Table of formation energy and density for crystals of four elements

The table lists the formation energy and density of 13 crystals of four elements, calculated with PBE in VASP 6.6.1.

| crystal | structure | formation energy (eV/atom) | density (g/cm³) |
|---|---|---|---|
| In3CuTe2S3 | P-62m | −0.1962 | 4.0 |
| NaLiCo2O4 | P2/m | −1.3967 | 4.9 |
| AlInAsN | P3m1 | −0.2452 | 4.9 |
| Mg2Zn2CoO5 | Imm2 | −1.7158 | 5.4 |
| LaY2Al3O9 | P-3m1 | −3.2371 | 5.7 |
| Ga3Ge2BiSe8 | C222 | −0.2284 | 5.8 |
| Sc2Zr2GaIn | P-6m2 | −0.2814 | 5.8 |
| Zn2HgSe2S | Imm2 | −0.5246 | 5.9 |
| Ba2Hf2N3F3 | P4mm | −2.1829 | 6.9 |
| NaLaPb2O6 | I-42m | −1.5589 | 7.4 |
| InFeBi2O6 | R3 | −1.2729 | 8.1 |
| ZrTaNbN3 | C2/m | −1.2264 | 10.0 |
| ZrHfW2Mo2 | Imm2 | −0.1545 | 12.5 |

No clear trend links the formation energy to the density among these crystals. The 3 crystals that contain zirconium have a mean density of 9.4 g/cm³. For the remainder the mean is 5.9 g/cm³.